**Table of maximum gap near the Fermi level and distance to the site's neighbours for point defects in crystals that contain germanium**

For each of 10 point defects in crystals that contain germanium, the maximum gap near the Fermi level and distance to the site's neighbours were calculated with PBEsol in VASP and entered in the table below.

```
crystal,crystal structure,defect,max. gap near the Fermi level (eV),mean distance to neighbours (Å)
SiGeO4,Cmmm,"12.5% Ga, −2.25% biaxial strain in the (001) plane",3.5,1.91
Hf2GeSnO6,–,"Nb-doped, sheet, cell of 30 atoms",2.2,2.04
SiGe2SnO8,C2/m,"Ga-doped, cell of 48 atoms",2.0,1.97
GeSnO4,Cmmm,25% Ta,1.1,2.00
Zn4GeSnO8,F-43m,"Bi-doped, cell of 28 atoms",0.8,2.32
GeSb2Te4,–,"Ga-doped, sheet, cell of 28 atoms",0.5,2.94
ZnGeP2,I-42d,"Sn-doped, cell of 32 atoms",0.5,2.57
Si13Ge,Cm,3.85% P,0.3,2.33
Si3GeC4,P3m1,"As-doped, cell of 32 atoms",0.2,2.24
Ge2TeSe,–,"25% Li, sheet",0.2,2.80
```

The distance to the site's neighbours ranges from 1.91 Å for SiGeO4 with 12.5% Ga to 2.94 Å for Ga-doped GeSb2Te4. The maximum gap near the Fermi level and the distance to the site's neighbours broadly run against each other: crystals whose maximum gap near the Fermi level is larger mostly have a smaller distance to the site's neighbours. The tendency fails for Ga-doped GeSb2Te4 relative to As-doped Si3GeC4: the maximum gap near the Fermi level is larger for Ga-doped GeSb2Te4 (0.5 eV, as against 0.2 eV), whereas the distance to the site's neighbours is larger (2.94 Å, as against 2.24 Å). Averaged over the 5 crystals that contain oxygen, the distance to the site's neighbours is 2.05 Å, against 2.58 Å for the others.